Calculated minimum direct gaps are tabulated for 9 crystals of space group P4_2/mnm. Calculations were done with GLLB-SC in GPAW. The geometries used here come from an earlier relaxation with PBE. The mean atomic mass is given by the chemical formula alone and was not calculated.

\begin{tabular}{lrr}
\hline
crystal & mean atomic mass (u) & minimum direct gap (eV) \\
\hline
SiO2 & 20 & 8.24 \\
HfO2 & 70 & 6.87 \\
ZrO2 & 41 & 6.61 \\
Ta2ZnO6 & 58 & 5.21 \\
TiO2 & 27 & 3.74 \\
MgSb2O6 & 40 & 3.07 \\
GeO2 & 35 & 2.95 \\
SnO2 & 50 & 2.59 \\
ZnO & 41 & 2.29 \\
\hline
\end{tabular}

At 8.24 eV, the minimum direct gap of SiO2 is the largest in the table. The smallest is that of ZnO, at 2.29 eV. The minimum direct gap and the mean atomic mass vary independently of each other in this set, as far as can be seen. Down one group of the periodic table, with all else fixed, the minimum direct gap increases steadily: TiO2 3.74 eV, ZrO2 6.61 eV, HfO2 6.87 eV.